Nitrogen vacancies: calculated outward shift of the neighbours, maximum shift of a host atom and defect formation energy

The outward shift of the neighbours, maximum shift of a host atom and defect formation energy of 12 nitrogen vacancies are tabulated below. I obtained them from calculations with PET-MAD-S 1.6, carried out in UPET.

```
crystal,crystal structure,defect,mean outward shift of neighbours (Å),max. shift of a host atom (Å),defect formation energy (eV)
Ti2CN,P4/mmm,"N vacancy, cell of 31 atoms",0.090,0.09,2.9
Ti6CN5,C2/m,"N vacancy (site 3 of 3), cell of 23 atoms",0.058,0.07,2.9
Sc2InN3,P-3m1,"N vacancy (next to 6 Sc), cell of 23 atoms",0.050,0.05,4.8
Hf5CN4,Immm,"N vacancy (site 2 of 2), cell of 29 atoms",0.022,0.04,3.5
ZrTaCN,R3m,"N vacancy, cell of 27 atoms",0.020,0.05,2.4
ZrNb3C2N2,P3m1,"N vacancy (next to 6 Nb), cell of 31 atoms",0.014,0.09,2.3
Nb2WCN2,P3m1,"N vacancy (next to 3 Nb and 3 W), cell of 23 atoms",0.006,0.02,2.8
Ta5NbN6,P-6,"N vacancy, cell of 35 atoms",-0.007,0.06,2.8
ZrHf2NbN4,Cmmm,"N vacancy (next to 4 Hf, 1 Nb and 1 Zr), cell of 31 atoms",-0.018,0.09,2.7
Al2Ga9InN12,Cm,"N vacancy (site 1 of 8), cell of 23 atoms",-0.051,0.27,2.7
B2PN,R3m,"N vacancy, cell of 51 atoms",-0.397,1.76,2.7
GaInAsN,R3m,"N vacancy, cell of 27 atoms",-0.442,0.44,1.4
```

The data show a positive link between defect formation energy and outward shift of the neighbours, although some crystals may not follow it. I find that the N vacancy in Ta5NbN6 and the N vacancy in ZrTaCN break the tendency. The N vacancy in Ta5NbN6 has the higher defect formation energy (2.8 eV to 2.4 eV), while its outward shift of the neighbours, -0.007 Å, is smaller than that of the N vacancy in ZrTaCN, 0.020 Å. No crystal in the table exceeds the N vacancy in Ti2CN in outward shift of the neighbours (0.090 Å), and none falls below the N vacancy in GaInAsN (-0.442 Å). I split the table into the 6 crystals that contain carbon and the remainder. The mean outward shift of the neighbours is 0.035 Å in the first group and -0.144 Å in the second.

For the defects, which are neutral, the energies assume exchange of atoms with the pure elements.